Below are 6 films with (110) faces with their density of states near the Fermi level and work function, as calculated in PySCF with PW91. The crystal structures had been relaxed with PBE before these calculations.

```
crystal        crystal structure                    film  DOS within 0.2 eV of the Fermi level (states/eV per atom)  work function (eV)
WMo(110)                       –   9 Å, W at the surface                                                      0.769                4.97
ZnRhIrGe(110)              F-43m                   6.5 Å                                                      0.554                4.95
Mo(110)                        –  9 Å, Mo at the surface                                                      0.974                4.82
TaWMo2(110)              Heusler                   9.1 Å                                                      0.740                4.78
InSe(110)              rock salt                  10.5 Å                                                      0.399                4.35
PtSn4(110)                  Ccce                   8.5 Å                                                      0.478                4.16
```

WMo(110) comes out with the largest work function, at 4.97 eV, while PtSn4(110) has the smallest work function, at 4.16 eV. There is a rough trend that the work function is larger where the density of states near the Fermi level is higher. The trend breaks for Mo(110) and WMo(110). Mo(110) has a density of states near the Fermi level of 0.974 states/eV per atom and WMo(110) one of 0.769 states/eV per atom, yet the work function is 4.82 eV for Mo(110) and 4.97 eV for WMo(110), so smaller for Mo(110). If we split the table, the 3 crystals that contain molybdenum average 4.86 eV in work function, and the remaining ones 4.49 eV.